### Calculated Fermi velocity and density of states near the Fermi level of crystals that contain nitrogen

For 8 crystals that contain nitrogen, Fermi velocity and density of states near the Fermi level were calculated with VASP at the r2SCAN level, and the results are collected below. Relaxation of the structures had been done with PBE before this step. The mean atomic mass is not a calculated result but follows from the formula.

| crystal | structure | mean atomic mass (u) | mean Fermi velocity (×10⁵ m/s) | DOS within 0.2 eV of the Fermi level (states/eV per atom) |
|---|---|---|---|---|
| Zr2CN | P4/mmm | 52.12 | 8.5 | 0.24 |
| Nb2CN | P3m1 | 52.96 | 3.5 | 0.64 |
| RuMoN2 | P-3m1 | 56.26 | 3.8 | 0.80 |
| TiWCN | R3m | 64.43 | 6.4 | 0.32 |
| InBSbN | Cm | 65.35 | 5.8 | 0.40 |
| HfGeN2 | P4/mmm | 69.78 | 7.3 | 0.32 |
| ZrTaN2 | P-6m2 | 75.05 | 6.3 | 0.45 |
| In2SeN | R-3m | 80.65 | 9.6 | 0.24 |

For Fermi velocity, the range runs from 3.5 ×10⁵ m/s for Nb2CN up to 9.6 ×10⁵ m/s for In2SeN. Where the Fermi velocity is higher, the density of states near the Fermi level is usually lower. For RuMoN2 and Nb2CN, things go the other way: RuMoN2 leads in Fermi velocity with 3.8 ×10⁵ m/s against 3.5 ×10⁵ m/s, but its density of states near the Fermi level is higher, at 0.80 states/eV per atom compared with 0.64 states/eV per atom.